### Crystals of space group P-4m2: minimum optical phonon frequency, bulk modulus and maximum zone-centre phonon frequency without LO shift

This table holds minimum optical phonon frequency, bulk modulus and maximum zone-centre phonon frequency without LO shift of 9 crystals of space group P-4m2. Each value is a PET-OMat-S+D3(BJ) result from UPET 0.3.1.

| crystal | min. optical phonon at Γ (cm⁻¹) | bulk modulus (GPa) | max. phonon at Γ, no LO shift (cm⁻¹) |
|---|---|---|---|
| InAlN2 | 204.1 | 160.2 | 630 |
| YScN2 | 198.3 | 128.3 | 579 |
| ScInN2 | 155.0 | 131.9 | 583 |
| ZrTiCo2Sb2 | 108.8 | 146.8 | 273 |
| Al4AsP3 | 88.4 | 83.9 | 468 |
| CuInS2 | 58.9 | 73.2 | 306 |
| Ga3InSb4 | 36.9 | 47.9 | 218 |
| AlInBi2 | 22.9 | 38.5 | 276 |
| CdHgI4 | 16.2 | 13.9 | 160 |

As a rule, where the bulk modulus is higher, the minimum optical phonon frequency is higher too. ZrTiCo2Sb2 and YScN2 go against this. ZrTiCo2Sb2 has the higher bulk modulus (146.8 GPa against 128.3 GPa), yet its minimum optical phonon frequency is lower: 108.8 cm⁻¹ against 198.3 cm⁻¹.